Table of change in volume per atom and distance to the site's neighbours, calculated with MACE-MPA-0+D3(BJ) in MACE, covering 10 point defects in crystals that contain arsenic.

```
crystal,crystal structure,defect,change in volume (%),mean distance to neighbours (Å)
Ga4SbAsP2,P3m1,"Si-doped, cell of 32 atoms",-2.09,2.36
As2Te3,C2/m,"P-doped, cell of 30 atoms",-2.08,2.81
PtAs2,Pa-3,12.5% S,-0.77,2.45
Al2In2Sb3As,Pmm2,"Mg-doped, cell of 32 atoms",-0.30,2.69
Al3As2P,I-4m2,"Ga-doped, cell of 30 atoms",0.02,2.46
ScAsTeSe2,R3m,"Bi-doped, cell of 35 atoms",0.20,2.80
ZnCdAsI,R3m,"Al-doped, cell of 28 atoms",1.06,2.36
Al2AsP,P3m1,"Cd-doped, cell of 36 atoms",1.26,2.61
Al6As3P2N,P31m,"Sn-doped, cell of 36 atoms",1.45,2.21
Ga4SbAs3,R3m,6.25% Sn,1.45,2.70
```

Range of distance to the site's neighbours: from 2.21 Å for Sn-doped Al6As3P2N up to 2.81 Å for P-doped As2Te3. Plotted against the distance to the site's neighbours, the change in volume per atom would show no clear pattern for these entries. Split by whether they contain phosphorus: 4 crystals do, with a mean distance to the site's neighbours of 2.41 Å, and the rest average 2.63 Å.